## Calculated mean nearest-neighbour distance and maximum atomic spin moment for films that contain cobalt

Here are 19 films that contain cobalt. The columns show mean nearest-neighbour distance and maximum atomic spin moment. These are calculated values. The method is PBE, and the program is VASP.

| crystal | crystal structure | film | mean nearest-neighbour distance (Å) | max. spin moment of an atom (μB) |
|---|---|---|---|---|
| CoPd(11-20) | R-3m | 4.0 Å | 2.4762 | 2.1 |
| LiCoF4(010) | P2_1/c | 7.2 Å | 1.8569 | 3.0 |
| CoPt(101) | P4/mmm | 6.5 Å | 2.6006 | 2.0 |
| Co3Cu(111) | Cu3Au type | 8.2 Å | 2.4340 | 1.8 |
| TiCo2Pt(110) | – | 8 Å, Pt at the surface | 2.5188 | 1.6 |
| Co3NiB2(110) | Fmm2 | 7.2 Å | 2.0376 | 1.6 |
| FeCoRu(001) | – | 12 Å, Ru at the surface | 2.4508 | 2.5 |
| MnCo3(110) | Pmmm | 8.1 Å | 2.4249 | 3.6 |
| Co2Si(010) | Pnma | 5.6 Å | 2.3112 | 1.2 |
| MnCoNi2(110) | Pmmm | 8.3 Å | 2.4461 | 3.7 |
| CoPd3(111) | Cu3Au type | 8.9 Å | 2.6411 | 2.1 |
| Co3Ni2PtIr2(100) | – | 10 Å, Pt at the surface | 2.5031 | 1.8 |
| Co3Cu2(001) | Immm | 19.0 Å | 2.4504 | 1.7 |
| ZrTiCoSi2(100) | I-4m2 | 7.6 Å | 2.4667 | 0.5 |
| Ti5Co2Cu3(100) | – | 8 Å, Co at the surface | 2.4815 | 0.9 |
| FeCoNi(100) | Imm2 | 3.7 Å | 2.3474 | 2.9 |
| AlCoCu(110) | half-Heusler | 7.8 Å | 2.3535 | 1.3 |
| Al2CoNi(100) | I4/mmm | 10.1 Å | 2.4446 | 0.1 |
| Co2PdPt(110) | Pmmm | 6.5 Å | 2.5850 | 2.0 |

CoPd3(111) has the largest mean nearest-neighbour distance in the table, at 2.6411 Å. LiCoF4(010) has the smallest, at 1.8569 Å. Compare the maximum atomic spin moment with the mean nearest-neighbour distance. No clear pattern appears.